## Computed elastic constant C11, Debye temperature and Young's modulus for crystals of space group P3m1

Below are 10 crystals of space group P3m1, each with its elastic constant C11, Debye temperature and Young's modulus as calculated with MACE-MPA-0 in MACE 0.3.16.

| crystal | C11 (GPa) | elastic Debye temperature (K) | Young's modulus (GPa) |
|---|---|---|---|
| AlIn2As3 | 94.90 | 240.43 | 61 |
| Al6As3P2N | 107.48 | 363.45 | 75 |
| Al2GaB3As6 | 117.40 | 353.64 | 93 |
| InNi2AuSb | 157.40 | 247.62 | 104 |
| AlCuO2 | 192.41 | 420.29 | 96 |
| NiRu2SiGe2 | 241.78 | 152.91 | 30 |
| AlNiRh | 270.20 | 419.64 | 185 |
| HfWMo2N4 | 513.66 | 553.02 | 415 |
| CrMoCN | 518.56 | 686.83 | 385 |
| CrWMoN3 | 599.06 | 616.62 | 438 |

The Young's modulus ranges from 30 GPa for NiRu2SiGe2 to 438 GPa for CrWMoN3. Ranking the crystals by Debye temperature and by Young's modulus gives broadly similar orders, with a higher Debye temperature usually meaning a higher Young's modulus. The tendency does not hold between Al6As3P2N and InNi2AuSb: the Debye temperature is 363.45 K for Al6As3P2N and 247.62 K for InNi2AuSb, but the Young's modulus is 75 GPa for Al6As3P2N and 104 GPa for InNi2AuSb, so Al6As3P2N has the lower Young's modulus. Among the 3 crystals that contain molybdenum, the mean Young's modulus is 413 GPa, against 92 GPa for all other entries.